Defect formation energy and maximum gap near the Fermi level in a set of oxygen interstitials in crystals that contain chlorine

All of the numbers in the following table come from calculations with PBEsol, run in Quantum ESPRESSO 7.5. They give the defect formation energy and maximum gap near the Fermi level of 6 oxygen interstitials in crystals that contain chlorine.

\begin{tabular}{lrrrr}
\hline
crystal & crystal structure & defect & defect formation energy (eV) & max. gap near the Fermi level (eV) \\
\hline
CaCl2 & fluorite & O interstitial, cell of 25 atoms & 0.657 & 4.1 \\
Pb2BrClF2 & P4mm & O interstitial, cell of 25 atoms & 1.045 & 2.6 \\
LaYCl6 & P-6 & O interstitial, cell of 25 atoms & 0.552 & 3.3 \\
CsCl & CsCl type & O interstitial, cell of 33 atoms & 1.002 & 3.4 \\
CsAuCl3 & I4/mmm & O interstitial, cell of 31 atoms & 1.030 & 1.0 \\
Ba2CuClO2 & R-3m & O interstitial, cell of 25 atoms & -0.801 & 1.7 \\
\hline
\end{tabular}

If we compare the defect formation energy with the maximum gap near the Fermi level, no clear pattern appears in these data.

The defect energies shown are for neutral defects, with atoms exchanged with the pure elements.